**Defect formation energy and gap between filled and empty levels of point defects in crystals that contain iodine**

The defect formation energy and gap between filled and empty levels of 7 point defects in crystals that contain iodine were calculated with LDA in VASP, and the results are collected in the following table.

\begin{tabular}{lrrrr}
\hline
crystal & crystal structure & defect & defect formation energy (eV) & gap between filled and empty levels (eV) \\
\hline
NaIO4 & I4\_1/a & Na vacancy, cell of 23 atoms & 6.2 & 0.000 \\
Ba4ICl7 & Pm & H interstitial, cell of 25 atoms & 2.1 & 1.113 \\
CsICl2 & R-3m & Cl interstitial, cell of 33 atoms & 1.1 & 0.271 \\
Ba2I2O & Ibam & Li interstitial, cell of 31 atoms & 1.0 & 0.000 \\
RbKIBr & R3m & Rb-on-K antisite, cell of 28 atoms & 0.0 & 3.679 \\
La2I3Cl3 & Amm2 & O interstitial, cell of 25 atoms & -1.0 & 1.611 \\
Sr4SiIBr3 & P-43m & Br-on-Si antisite, cell of 36 atoms & -2.7 & 0.000 \\
\hline
\end{tabular}

No clear connection between the gap between filled and empty levels and the defect formation energy can be read from these values. The defects are neutral, and their energies refer to atoms exchanged with the pure elements.